This table collects calculated values for 9 crystals that contain silver. The properties shown are band gap and density, and every value comes from HSE06 calculations in the unnamed code.

| crystal | band gap (eV) | density (g/cm³) |
|---|---|---|
| In2Ag (antifluorite) | 0.0 | 7.591 |
| Al4AgAu2Pt (P2_1) | 0.0 | 9.937 |
| Zr4Ti4CdAg3 (I4mm) | 0.0 | 7.066 |
| Al3NiAg2 (P4/mmm) | 0.0 | 6.637 |
| Na4Ag5P3 (P-1) | 1.0 | 3.050 |
| AlAgHg2S4 (I-42m) | 1.6 | 5.839 |
| AlGaAg2O4 (P-3m1) | 2.2 | 6.776 |
| ScAgSe2 (I-42d) | 2.6 | 4.613 |
| LiAgB2Se4 (I-4) | 2.8 | 5.106 |

Among these crystals, the density is highest for Al4AgAu2Pt, where it reaches 9.937 g/cm³. It is lowest for Na4Ag5P3, at 3.050 g/cm³. Comparing any two crystals in the table, the one with the higher density will usually have the smaller band gap. This is a general pattern rather than a rule without exceptions. One exception is given by AlGaAg2O4 and Na4Ag5P3, with values of density of 6.776 g/cm³ and 3.050 g/cm³ and values of band gap of 2.2 eV and 1.0 eV. Here the crystal with the higher density, AlGaAg2O4, has the larger band gap. We can split the table into two groups. The 4 crystals that contain aluminium have an average density of 7.297 g/cm³, and the other crystals average 5.485 g/cm³.

We should add that whether every one of these crystals can be made is not something these calculations reveal. Some of them are only on paper.